The elastic constant C44, elastic constant C11 and mean nearest-neighbour distance of 14 crystals that contain selenium are tabulated below. I obtained them from calculations with PET-OMat-S+D3(BJ), carried out in UPET 0.3.1.

| crystal | structure | C44 (GPa) | C11 (GPa) | mean nearest-neighbour distance (Å) |
|---|---|---|---|---|
| Zn3CdSeS3 | R3m | 22.9 | 111.43 | 2.381 |
| MgZn4Se4S | R3m | 19.6 | 101.56 | 2.426 |
| WMo3Se2S6 | P-6m2 | 15.2 | 208.58 | 2.433 |
| V2Sn2SeS7 | P3m1 | 11.3 | 114.15 | 2.477 |
| TiSn3SeS7 | P3m1 | 6.7 | 128.43 | 2.549 |
| ZnHg2Se3 | I-4m2 | 24.7 | 78.80 | 2.571 |
| ZrHf2Se2S4 | P3m1 | 14.8 | 129.26 | 2.573 |
| GaIn3TeSeS2 | P3m1 | 10.1 | 70.74 | 2.603 |
| ZrSeS | P-3m1 | 15.5 | 116.12 | 2.622 |
| In8TeSe6S | R3m | 10.3 | 62.85 | 2.648 |
| InSe | R3m | 10.4 | 63.80 | 2.663 |
| Cd4Te2SeS | R3m | 11.4 | 66.17 | 2.669 |
| Cd5Te4Se | I-4 | 18.2 | 54.82 | 2.742 |
| YBiSe2S | R3m | 13.9 | 74.74 | 2.783 |

In general, a larger mean nearest-neighbour distance goes with a lower elastic constant C11 in this set, with some exceptions. One exception is ZrHf2Se2S4: its mean nearest-neighbour distance is larger than that of MgZn4Se4S (2.573 Å against 2.426 Å), yet its elastic constant C11 is higher (129.26 GPa against 101.56 GPa). YBiSe2S and In8TeSe6S are a second exception: YBiSe2S has the larger mean nearest-neighbour distance (2.783 Å against 2.648 Å), yet its elastic constant C11 of 74.74 GPa is higher than the 62.85 GPa of In8TeSe6S.